The bulk modulus and transverse speed of sound listed here for 8 crystals that contain cadmium are calculated values (PET-OMAD-S, UPET 0.3.1).

```
crystal       structure  bulk modulus (GPa)  transverse speed of sound (km/s)
Cd3TeSeS           P3m1               48.98                              1.61
Mg2Cd2P2BrCl         C2               26.36                              1.71
Mg3CdTe4          P-43m               38.81                              1.53
Ti2CdPb            Pmmm               95.05                              2.10
CdPbSe2              Cm               56.93                              1.71
CdAg2SiSe4        I-42m               56.01                              1.65
CdSnSe2            R-3m               59.46                              1.85
ZnCdHgS3           Imm2               64.49                              1.89
```

A higher bulk modulus generally goes with a higher transverse speed of sound here, though not in every case. Not every pair fits. Although the bulk modulus of Cd3TeSeS is higher than that of Mg2Cd2P2BrCl (48.98 GPa, 26.36 GPa), its transverse speed of sound, 1.61 km/s, is lower than the 1.71 km/s of Mg2Cd2P2BrCl. No crystal in the table exceeds Ti2CdPb in transverse speed of sound (2.10 km/s), and none falls below Mg3CdTe4 (1.53 km/s).